# Computed mean nearest-neighbour distance, maximum zone-centre phonon frequency without LO shift and minimum optical phonon frequency for a set of crystals of space group P6_3mc that contain sulfur

The table below gives the mean nearest-neighbour distance, maximum zone-centre phonon frequency without LO shift and minimum optical phonon frequency of 9 crystals of space group P6_3mc that contain sulfur, as calculated with PET-OMat-S in UPET.

```json
[
  {"crystal": "ZnBeS2", "mean nearest-neighbour distance (Å)": 2.18, "max. phonon at Γ, no LO shift (cm⁻¹)": 614, "min. optical phonon at Γ (cm⁻¹)": 65.00},
  {"crystal": "Zn2SeS", "mean nearest-neighbour distance (Å)": 2.39, "max. phonon at Γ, no LO shift (cm⁻¹)": 316, "min. optical phonon at Γ (cm⁻¹)": 45.88},
  {"crystal": "La4CdS6O", "mean nearest-neighbour distance (Å)": 2.59, "max. phonon at Γ, no LO shift (cm⁻¹)": 358, "min. optical phonon at Γ (cm⁻¹)": 32.22},
  {"crystal": "ZnHgS2", "mean nearest-neighbour distance (Å)": 2.42, "max. phonon at Γ, no LO shift (cm⁻¹)": 312, "min. optical phonon at Γ (cm⁻¹)": 25.54},
  {"crystal": "Zn2TeS", "mean nearest-neighbour distance (Å)": 2.45, "max. phonon at Γ, no LO shift (cm⁻¹)": 306, "min. optical phonon at Γ (cm⁻¹)": 24.64},
  {"crystal": "Mg2TeS", "mean nearest-neighbour distance (Å)": 2.55, "max. phonon at Γ, no LO shift (cm⁻¹)": 375, "min. optical phonon at Γ (cm⁻¹)": 24.64},
  {"crystal": "CuS", "mean nearest-neighbour distance (Å)": 2.25, "max. phonon at Γ, no LO shift (cm⁻¹)": 315, "min. optical phonon at Γ (cm⁻¹)": 22.02},
  {"crystal": "Cd2TeS", "mean nearest-neighbour distance (Å)": 2.65, "max. phonon at Γ, no LO shift (cm⁻¹)": 269, "min. optical phonon at Γ (cm⁻¹)": 21.04},
  {"crystal": "HgS", "mean nearest-neighbour distance (Å)": 2.60, "max. phonon at Γ, no LO shift (cm⁻¹)": 268, "min. optical phonon at Γ (cm⁻¹)": 15.04}
]
```

As a rule, the maximum zone-centre phonon frequency without LO shift and the minimum optical phonon frequency rise together in this table, although individual crystals may depart from this. An exception is found in Mg2TeS and Zn2SeS. The maximum zone-centre phonon frequency without LO shift of Mg2TeS is higher (375 cm⁻¹ against 316 cm⁻¹), but its minimum optical phonon frequency, at 24.64 cm⁻¹, is lower than that of Zn2SeS, at 45.88 cm⁻¹. Taking separately the 4 crystals that contain zinc, one obtains a mean minimum optical phonon frequency of 40.27 cm⁻¹. The remaining crystals give 22.99 cm⁻¹.